Defect formation energy, density of states near the Fermi level and maximum shift of a host atom for a set of aluminium vacancies in crystals that contain cobalt

Each row gives one of 8 aluminium vacancies in crystals that contain cobalt. The columns hold the defect formation energy, density of states near the Fermi level and maximum shift of a host atom, as calculated with PBEsol in the unnamed code.

| crystal | crystal structure | defect | defect formation energy (eV) | DOS within 0.4 eV of the Fermi level (states/eV per atom) | max. shift of a host atom (Å) |
|---|---|---|---|---|---|
| Al3CoRhRu | Amm2 | Al vacancy (next to 6 Al, 2 Co, 2 Rh and 4 Ru), cell of 23 atoms | 4.4 | 0.602 | 0.076 |
| Al6Co3NiRu2 | Pmmm | Al vacancy (next to 6 Al, 4 Co, 2 Ni and 2 Ru), cell of 23 atoms | 3.8 | 0.643 | 0.092 |
| Al5Co4Pt | P4/mmm | Al vacancy (site 1 of 3), cell of 39 atoms | 3.6 | 0.489 | 0.089 |
| Al4CoCu2Ir | Cmm2 | Al vacancy (site 2 of 3), cell of 31 atoms | 2.7 | 0.267 | 0.086 |
| Al6CoNiCu2 | P3m1 | Al vacancy (next to 6 Al, 4 Cu and 1 Ni), cell of 29 atoms | 2.4 | 0.327 | 0.118 |
| Al2CoCu | P4/mmm | Al vacancy, cell of 31 atoms | 2.3 | 0.459 | 0.135 |
| Al10Co3PtRh | Pm | Al vacancy (site 6 of 10), cell of 29 atoms | 2.0 | 0.419 | 0.354 |
| Ti3Al5Co4 | Pm | Al vacancy (site 2 of 5), cell of 23 atoms | 2.0 | 0.729 | 0.536 |

Sorting by defect formation energy roughly sorts by maximum shift of a host atom in the opposite direction. The match is not exact. The Al vacancy in Al6Co3NiRu2 has a higher defect formation energy than the Al vacancy in Al4CoCu2Ir, at 3.8 eV against 2.7 eV. Yet its maximum shift of a host atom is larger, at 0.092 Å against 0.086 Å.

Defect energies refer to neutral defects. The reference for added or removed atoms is the pure elements.